Each row gives one of 8 point defects in crystals that contain zirconium. The columns hold the substitution energy, change in volume per atom, density of states near the Fermi level and distance to the site's neighbours, as calculated with PBE in GPAW 26.7.0.

```
crystal,crystal structure,defect,substitution energy (eV),change in volume (%),DOS within 0.4 eV of the Fermi level (states/eV per atom),mean distance to neighbours (Å)
Zr2HfN3,P-3m1,"Sn-doped, cell of 24 atoms",6.099,2.4,0.32,2.368
ZrTiN2,R-3m,"W-doped, cell of 28 atoms",3.198,0.1,0.41,2.197
ZrN,rock salt,"C-doped, cell of 32 atoms",1.264,0.5,0.32,2.282
Zr2Rh3Mo,R-3m,"Ta-doped, −1.5% biaxial strain in the (0001) plane, cell of 24 atoms",1.002,-0.3,0.93,3.073
ZrTiSi2,Pmn2_1,"Ge-doped, cell of 32 atoms",0.352,0.5,0.38,2.691
ZrC,rock salt,"Hf-doped, cell of 32 atoms",-0.070,-0.2,0.16,2.341
Zr2BC,R-3m,"Nb-doped, cell of 28 atoms",-0.082,-1.4,0.37,2.331
ZrV2,cubic Laves,"Cr-doped, cell of 24 atoms",-0.234,-0.5,1.73,2.502
```

Where the change in volume per atom is larger, the substitution energy is mostly higher too. Ge-doped ZrTiSi2 and W-doped ZrTiN2 do not fit the tendency. The change in volume per atom is 0.5 % for Ge-doped ZrTiSi2 and 0.1 % for W-doped ZrTiN2. The substitution energy is 0.352 eV for Ge-doped ZrTiSi2 and 3.198 eV for W-doped ZrTiN2, so the substitution energy of Ge-doped ZrTiSi2 is lower. Only neutral defects are considered. Their energies assume exchange of atoms with the pure elements.